We used VASP 6.6.1 with LDA to calculate the maximum atomic spin moments of 14 crystals that contain tin, and the table summarizes what came out. Before the calculations, the structures were relaxed with a different method, PBE+D3(BJ). The mean atomic mass is not a result of the calculations but follows directly from the formula.

```
crystal     structure  mean atomic mass (u)  max. spin moment of an atom (μB)
VSnTe4          P-3m1                113.34                              1.49
VSnTe4           P3m1                113.34                              1.46
HfVSnTe6         P3m1                123.75                              1.37
V2Sn3Se8S2       P3m1                 76.93                              1.22
VSnSe4           P3m1                 80.92                              1.18
VSnSe4          P-3m1                 80.92                              1.18
VSn3Se4S4       P-3m1                 70.93                              1.18
VSnSe2S2         P3m1                 65.29                              1.08
VSnSeS3          P3m1                 57.47                              1.03
VSnS4            P3m1                 49.65                              1.01
VSnS4           P-3m1                 49.65                              1.01
VSn2S6           C2/m                 53.41                              0.81
VSnSeS3        P2_1/m                 57.47                              0.42
VSn3S8           Pmm2                 55.30                              0.00
```

- The largest maximum atomic spin moment in the table belongs to VSnTe4 (P-3m1), at 1.49 μB, while VSn3S8 has the smallest, at 0.00 μB.
- The mean atomic mass tends to follow the maximum atomic spin moment, being higher for most crystals whose maximum atomic spin moment is larger.
- A counterexample is VSnS4 (P3m1), whose maximum atomic spin moment (1.01 μB) is larger than that of VSnSeS3 (P2_1/m) (0.42 μB) but whose mean atomic mass (49.65 u) is lower than the value for VSnSeS3 (P2_1/m) (57.47 u).
- The 3 crystals that contain tellurium have a mean maximum atomic spin moment of 1.44 μB, compared with 0.92 μB for the others.
- Replacing one element by its heavier group neighbours raises the maximum atomic spin moment at each step: VSnS4 (P3m1) 1.01 μB, VSnSe4 (P3m1) 1.18 μB, VSnTe4 (P3m1) 1.46 μB.